Using FLEUR with PBE, we calculated the band gaps of 14 crystals of space group R-3m that contain chlorine. The table summarizes the values. Before these calculations, the structures were relaxed with PBEsol. The mean atomic mass is taken from the formula of each crystal and was not calculated.

```
crystal       mean atomic mass (u)  band gap (eV)
Cs2Pb2Br3Cl3                102.63            1.7
CsMnCl3                      58.84            1.1
Na2ClF                       25.11            4.3
Ga2SbCl                      74.16            0.0
RbKCl2                       48.87            5.2
K5BrCl4                      41.72            4.7
Cs2LiGaCl6                   55.52            3.2
AgAuCl2                      93.94            0.0
In2BrCl                      86.25            1.0
Ag2HCl                       63.05            0.3
NaInCl4                      46.60            1.8
Li3AgCl4                     33.81            3.3
Li5BrCl4                     25.64            5.3
Cs2LiScCl6                   53.04            3.9
```

The 4 crystals that contain lithium have a mean band gap of 3.9 eV. For the others, the mean is 2.0 eV. In most cases, a larger band gap goes together with a lower mean atomic mass. One exception: Cs2Pb2Br3Cl3 has a larger band gap than Ga2SbCl (1.7 eV against 0.0 eV), while the mean atomic mass of Cs2Pb2Br3Cl3 is higher (102.63 u against 74.16 u).

PBE generally underestimates band gaps compared with measurement.